# Calculated maximum gap near the Fermi level and maximum atomic spin moment for point defects in crystals that contain oxygen

Here are 12 point defects in crystals that contain oxygen with their maximum gap near the Fermi level and maximum atomic spin moment. Every value comes from an r2SCAN calculation in VASP 6.6.1.

```
crystal    crystal structure                      defect  max. gap near the Fermi level (eV)  max. spin moment of an atom (μB)
La2MgMnO6                R-3  Cu-doped, cell of 40 atoms                                 0.8                               2.8
Mg2HfGeO6                 R3  Ga-doped, cell of 40 atoms                                 4.7                               0.1
TiO2                  rutile                      25% La                                 1.7                               0.7
Al2O3                   C2/m  Mg-doped, cell of 30 atoms                                 5.4                               0.1
LiCr3O8                 Pnnm  Be-doped, cell of 48 atoms                                 0.9                               2.7
Ba4Zr3O10             I4/mmm  Na-doped, cell of 34 atoms                                 3.7                               0.1
BeO                 wurtzite   H-doped, cell of 72 atoms                                 5.5                               0.1
ZnSiO3                  Imm2                     8.33% N                                 1.6                               0.5
Li2PNO2               Cmc2_1                       25% C                                 4.2                               0.4
MgSc2GeO6             P2_1/c   F-doped, cell of 40 atoms                                 3.5                               0.3
MgSiO3                  C2/c  Sb-doped, cell of 60 atoms                                 2.6                               0.2
Al3GaO6                   Cm  Ge-doped, cell of 40 atoms                                 2.9                               0.3
```

As the maximum atomic spin moment goes up, the maximum gap near the Fermi level mostly goes down. Li2PNO2 with 25% C breaks this: its maximum atomic spin moment is larger than that of Sb-doped MgSiO3, 0.4 μB against 0.2 μB, yet its maximum gap near the Fermi level is larger, 4.2 eV against 2.6 eV.